### Lattice parameter a, band gap and formation energy across crystals of space group P4/mmm that contain phosphorus, computed values

The values in the table are computed ones: the lattice parameter a, band gap and formation energy of 6 crystals of space group P4/mmm that contain phosphorus, from HSE06 runs in VASP.

| crystal | a (Å) | band gap (eV) | formation energy (eV/atom) |
|---|---|---|---|
| Ca2MgPN | 4.7542 | 0.3 | −0.9866 |
| SrCa2PN | 4.7324 | 1.2 | −0.9777 |
| CsMg4As2P | 4.4253 | 2.0 | −0.7734 |
| RbMg4As2P | 4.4051 | 1.9 | −0.7569 |
| KMg4As2P | 4.3877 | 1.8 | −0.7453 |
| NaMg4As2P | 4.3521 | 1.4 | −0.6597 |

- The largest lattice parameter a belongs to Ca2MgPN (4.7542 Å), the smallest lattice parameter a to NaMg4As2P (4.3521 Å).
- Sorting the crystals by lattice parameter a gives exactly the reverse of the order by formation energy, with no exception.
- The lattice parameter a rises step by step in the series NaMg4As2P 4.3521 Å, KMg4As2P 4.3877 Å, RbMg4As2P 4.4051 Å, CsMg4As2P 4.4253 Å, where only one element changes, each time to the one below it in the same group.